Calculated values of Poisson's ratio, elastic constant C13 and Young's modulus for crystals that contain lead

The following table contains calculated Poisson's ratio, elastic constant C13 and Young's modulus for 14 crystals that contain lead. The calculations were done with r2SCAN in VASP. I derived the mean atomic mass from the chemical formula, not from the calculations.

\begin{tabular}{lrrrr}
\hline
crystal & mean atomic mass (u) & Poisson's ratio & C13 (GPa) & Young's modulus (GPa) \\
\hline
Si3Pb (P-4m2) & 73 & 0.235 & 46.9 & 110.64 \\
SnPbO3 (R-3) & 75 & 0.237 & 18.0 & 56.94 \\
Si2Pb (P3m1) & 88 & 0.238 & 27.8 & 93.13 \\
SnPb2Se3 (P-3m1) & 128 & 0.255 & 39.3 & 76.26 \\
Pb3TeSeS (P3m1) & 143 & 0.260 & 37.5 & 71.58 \\
MgSnPbTe3 (P3m1) & 122 & 0.273 & 32.9 & 61.63 \\
MgSnPbSe3 (P3m1) & 98 & 0.279 & 41.4 & 75.02 \\
ZrTiPb2O6 (P4/mmm) & 65 & 0.280 & 107.5 & 242.19 \\
MgSnPbS3 (P3m1) & 74 & 0.282 & 47.2 & 84.49 \\
Rh3Pb2Te2 (R-3m) & 140 & 0.284 & 50.9 & 102.76 \\
Ir3Pb2Se2 (R-3m) & 164 & 0.294 & 61.3 & 115.91 \\
CdPbP2 (I-42d) & 95 & 0.297 & 45.2 & 68.39 \\
PbSb2O6 (P-31m) & 61 & 0.304 & 62.1 & 126.44 \\
TiPbBi2O6 (R3) & 77 & 0.432 & 56.9 & 34.43 \\
\hline
\end{tabular}

Looking at the Poisson's ratios and elastic constants C13 together, a higher Poisson's ratio is mostly accompanied by a higher elastic constant C13. This does not hold for MgSnPbTe3 and Si3Pb. Although the Poisson's ratio of MgSnPbTe3 is higher (0.273 compared with 0.235), its elastic constant C13 of 32.9 GPa is lower than the 46.9 GPa of Si3Pb. For the series MgSnPbS3 47.2 GPa, MgSnPbSe3 41.4 GPa, MgSnPbTe3 32.9 GPa, in which a single element moves down its group, I find an elastic constant C13 that decreases at each step.